Runs in VASP with PBE+U gave the formation energy and volume per atom of the 16 crystals of space group P4/mbm listed in the table. Unlike the other columns, the mean atomic mass followed directly from the formula.

\begin{tabular}{lrrr}
\hline
crystal & formation energy (eV/atom) & volume per atom (Å³) & mean atomic mass (u) \\
\hline
Eu2CdAg2 & -0.318 & 28.87 & 126.41 \\
Cs3CoF5 & -2.699 & 24.09 & 61.41 \\
Gd2InGe2 & -0.692 & 23.84 & 114.92 \\
Cs2RbFeF5 & -2.761 & 23.84 & 55.79 \\
CsRb2MnF5 & -2.863 & 21.97 & 50.42 \\
Cs3CrF7 & -2.974 & 21.30 & 53.06 \\
Cs3MnF7 & -2.921 & 21.10 & 53.33 \\
Rb3CrF7 & -2.961 & 18.58 & 40.13 \\
Rb2KCrF7 & -2.951 & 18.18 & 35.91 \\
Eu2Ga10Os3 & -0.259 & 17.80 & 104.79 \\
Gd2Al2Ga8Os3 & -0.402 & 17.32 & 99.80 \\
K3CrF7 & -2.961 & 16.66 & 27.48 \\
BaLa2FeO5 & -3.122 & 15.91 & 61.22 \\
EuNi9Sn2 & -0.146 & 13.89 & 76.47 \\
SrY2FeO5 & -3.169 & 13.64 & 44.59 \\
SrEr2NiO5 & -3.056 & 12.98 & 62.31 \\
\hline
\end{tabular}

The formation energy ranged from −3.169 eV/atom for SrY2FeO5 up to −0.146 eV/atom for EuNi9Sn2. The table showed a tendency for the formation energy to be higher in crystals whose mean atomic mass was higher.

Against this tendency, the formation energy of SrEr2NiO5 (−3.056 eV/atom) was lower than that of CsRb2MnF5 (−2.863 eV/atom), even though SrEr2NiO5 had the higher mean atomic mass (62.31 u against 50.42 u). The 3 crystals that contain europium had a mean formation energy of −0.241 eV/atom. The others had a mean of −2.579 eV/atom.